# Computed maximum gap near the Fermi level and distance to the site's neighbours of point defects in crystals that contain gallium

Gathered in the table are 15 point defects in crystals that contain gallium, together with their maximum gap near the Fermi level and distance to the site's neighbours as calculated with VASP using PBE.

\begin{tabular}{lrrrr}
\hline
crystal & crystal structure & defect & max. gap near the Fermi level (eV) & mean distance to neighbours (Å) \\
\hline
AlGaO3 & R3c & Zn-doped, cell of 40 atoms & 3.445 & 2.0955 \\
Al2GaN3 & P6\_3mc & 5.56\% C & 2.587 & 1.9641 \\
AlGa5N6 & P31m & 16.7\% C & 2.009 & 1.9799 \\
Al5Ga2InN8 & P-42m & Cd-doped, cell of 32 atoms & 1.843 & 2.1825 \\
Nb3Ga3N8 & Pm & Ge-doped, cell of 28 atoms & 1.701 & 1.8962 \\
Ga3AlN4 & Pm & 25\% C & 1.334 & 2.0168 \\
MgAlGaO4 & R3m & 25\% N & 1.183 & 2.0508 \\
Al2Ga3As2P3 & Cm & 11.1\% Hg & 1.123 & 2.6022 \\
GaN & zinc blende & Eu-doped, cell of 32 atoms & 1.089 & 2.2465 \\
Al3GaB2P6 & Cm & Sn-doped, cell of 36 atoms & 0.674 & 2.4821 \\
ScGaInN3 & P3m1 & Ge-doped, cell of 24 atoms & 0.612 & 1.9785 \\
GaTlSeS & – & 25\% Cd, sheet & 0.519 & 2.6434 \\
Al3Ga2SbAs4 & R3m & Zn-doped, cell of 30 atoms & 0.372 & 2.4915 \\
GaInS3 & Cm & 25\% Cd & 0.308 & 2.6947 \\
GaInAsP & R3m & Mg-doped, cell of 28 atoms & 0.232 & 2.5401 \\
\hline
\end{tabular}

In most of these crystals a larger maximum gap near the Fermi level is matched by a smaller distance to the site's neighbours, although this holds as a tendency rather than a rule. A counterexample is provided by Cd-doped Al5Ga2InN8, whose maximum gap near the Fermi level is larger than that of Ge-doped ScGaInN3 (1.843 eV against 0.612 eV) while its distance to the site's neighbours is larger (2.1825 Å against 1.9785 Å). Those 9 crystals in the table that contain aluminium show a mean maximum gap near the Fermi level of 1.619 eV, the rest one of 0.744 eV. The largest maximum gap near the Fermi level in the set belongs to Zn-doped AlGaO3 (3.445 eV), and the smallest to Mg-doped GaInAsP (0.232 eV).